**Mean nearest-neighbour distance and density calculated for crystals that contain ruthenium**

We calculated the mean nearest-neighbour distance and density of 9 crystals that contain ruthenium with PBEsol in the unnamed code. The table gives the values.

```
crystal             mean nearest-neighbour distance (Å)  density (g/cm³)
RhRu5 (P-6m2)                                    2.6193             12.6
Sc3RuC4 (Immm)                                   1.8711              5.2
Ba2LaRuO6 (P-1)                                  2.1436              6.6
ZrRuSi (P2_1/m)                                  2.5328              7.7
RuPb2 (P4/mmm)                                   2.8475             12.1
Pd3RuSi8 (Pm-3m)                                 2.4437              5.8
HfRu2PbO6 (P4/mmm)                               2.0874              9.9
CuRu3 (Cu3Au type)                               2.6411             11.7
BaSrRu2O6 (Amm2)                                 2.1048              7.0
```

RhRu5 gave the highest density of all the crystals listed (12.6 g/cm³), and Sc3RuC4 gave the lowest density (5.2 g/cm³). A larger mean nearest-neighbour distance tended to go with a higher density in this set. The tendency did not hold for Pd3RuSi8 and HfRu2PbO6. Although the mean nearest-neighbour distance of Pd3RuSi8 was larger (2.4437 Å, compared with 2.0874 Å), its density came out lower (5.8 g/cm³, compared with 9.9 g/cm³).